**Computed outward shift of the neighbours, maximum shift of a host atom and defect formation energy of point defects in crystals that contain bromine**

The table lists 10 point defects in crystals that contain bromine. For each one it gives the outward shift of the neighbours, maximum shift of a host atom and defect formation energy. All values were calculated with rVV10 in the unnamed plane-wave code.

```
crystal       crystal structure                                                                  defect  mean outward shift of neighbours (Å)  max. shift of a host atom (Å)  defect formation energy (eV)
GaNiS2Br2                  Pmm2                                            Ni vacancy, cell of 23 atoms                                   0.2                            0.5                         2.230
In2Bi2As3Br3                  –                       Br vacancy (site 1 of 3), sheet, cell of 19 atoms                                  −0.1                            1.0                         2.264
ThCa2HfBr12                Pmm2                              Br vacancy (site 1 of 8), cell of 31 atoms                                   0.2                            0.2                         2.553
Ru2Br3Cl3                  Amm2                              Cl vacancy (site 1 of 2), cell of 31 atoms                                   0.1                            0.2                         2.613
PbBr2                      P3m1                              Br vacancy (site 2 of 6), cell of 35 atoms                                  −0.2                            0.3                         3.017
CrSBr                      Pmmn                                             S vacancy, cell of 35 atoms                                   0.1                            0.2                         3.029
Mo2SBr2                    Cmcm                               S vacancy (4-fold site), cell of 29 atoms                                   0.0                            0.2                         3.084
FeBr3                       R-3  Fe vacancy, −2.4% biaxial strain in the (0001) plane, cell of 31 atoms                                   0.0                            0.2                         3.322
Mg2FeBr5Cl                 P3m1                             Mg vacancy (next to 6 Br), cell of 35 atoms                                   0.0                            0.1                         5.651
BiBrO                    P4/nmm                                            Bi vacancy, cell of 23 atoms                                   0.2                            0.2                         6.634
```

The defect formation energy ranges from 2.230 eV for the Ni vacancy in GaNiS2Br2 up to 6.634 eV for the Bi vacancy in BiBrO. In most cases, the crystal with the larger maximum shift of a host atom has the lower defect formation energy. Not every crystal fits. The Br vacancy in PbBr2 has a larger maximum shift of a host atom than the Br vacancy in ThCa2HfBr12, 0.3 Å against 0.2 Å. Yet its defect formation energy is higher, 3.017 eV against 2.553 eV. The defects are neutral. Their energies are for atoms exchanged with the pure elements.